# Estimated Vickers hardness and mean nearest-neighbour distance across a set of crystals of space group P-4m2

In the following table, 6 crystals of space group P-4m2 are compared by their estimated Vickers hardness and mean nearest-neighbour distance. These values come from calculations with PBEsol in Quantum ESPRESSO 7.5.

| crystal | estimated Vickers hardness (GPa) | mean nearest-neighbour distance (Å) |
|---|---|---|
| B2PN | 32.4 | 1.7280 |
| B2AsP | 21.7 | 1.9956 |
| Ga2AsN | 7.2 | 2.1325 |
| GaBAs2 | 10.1 | 2.2071 |
| Si3Ge | 9.0 | 2.3663 |
| In2SbP | 3.7 | 2.6433 |

On the whole, the estimated Vickers hardness tends to be lower where the mean nearest-neighbour distance is larger. GaBAs2 and Ga2AsN go against this tendency. GaBAs2 has the larger mean nearest-neighbour distance of the two (2.2071 Å against 2.1325 Å), but its estimated Vickers hardness (10.1 GPa) is higher than that of Ga2AsN (7.2 GPa). Looking at the mean nearest-neighbour distance, the two ends of the range are In2SbP with 2.6433 Å and B2PN with 1.7280 Å.